**Band gaps results for crystals of space group I-42m that contain oxygen**

The following band gaps values were obtained from GPAW 26.7.0 calculations with r2SCAN. The set comprised 15 crystals of space group I-42m that contain oxygen. Unlike the other columns, the mean atomic mass came directly from the composition.

| crystal | band gap (eV) | mean atomic mass (u) |
|---|---|---|
| Hf3TiO8 | 3.837 | 59.3 |
| Cs3TaO8 | 3.824 | 59.0 |
| ZrHf2SnO8 | 4.438 | 57.9 |
| InAgSn2O6 | 0.357 | 55.6 |
| CaRu2PbO6 | 0.000 | 54.5 |
| Hf2TiSnO8 | 2.714 | 54.3 |
| ZrHf2TiO8 | 3.818 | 52.0 |
| KLaSn2O6 | 2.444 | 51.1 |
| NaLaSn2O6 | 2.875 | 49.5 |
| KLaRu2O6 | 0.000 | 47.6 |
| KLaZr2O6 | 4.234 | 45.6 |
| ScTi2AgO6 | 1.850 | 34.5 |
| RbScTi2O6 | 2.321 | 32.2 |
| Na3TaO8 | 3.459 | 31.5 |
| K3NbO8 | 3.345 | 28.2 |

Averaged over the 3 crystals that contain zirconium, the band gap was 4.163 eV. For the rest it was 2.252 eV. No clear relation between the band gap and the mean atomic mass was found in this table.